Films that contain oxygen: band gap, electron affinity and ionisation energy

So far, 7 films that contain oxygen have been calculated with PBEsol+D3 in GPAW, and their band gap, electron affinity and ionisation energy are listed in the table. Relaxation of the structures had been done with r2SCAN before this step.

```
crystal        crystal structure    film  band gap (eV)  electron affinity (eV)  ionisation energy (eV)
GaAgO2(11-20)               R-3m   9.0 Å          0.686                     4.6                     5.3
SnO2(0001)                P3_221  10.4 Å          1.790                     5.5                     7.3
SiO2(001)                 rutile  12.1 Å          2.414                     4.1                     6.5
SiGeO4(100)                 Cmmm  15.2 Å          2.854                     5.1                     8.0
Ga2O3(0001)                 R-3c   6.7 Å          3.066                     3.9                     7.0
MgSiO3(0001)                 R-3   4.6 Å          3.341                     1.0                     4.4
Li2SiO3(110)              Cmc2_1   4.7 Å          3.932                     1.6                     5.6
```

With some exceptions, the crystals whose electron affinity is larger show a smaller band gap. The trend does not hold for SnO2(0001) and GaAgO2(11-20). Although SnO2(0001) has the larger electron affinity (5.5 eV against 4.6 eV), its band gap is larger: 1.790 eV against 0.686 eV. For the rest of the table the mean band gap is 1.847 eV, whereas the 4 crystals that contain silicon average 3.135 eV.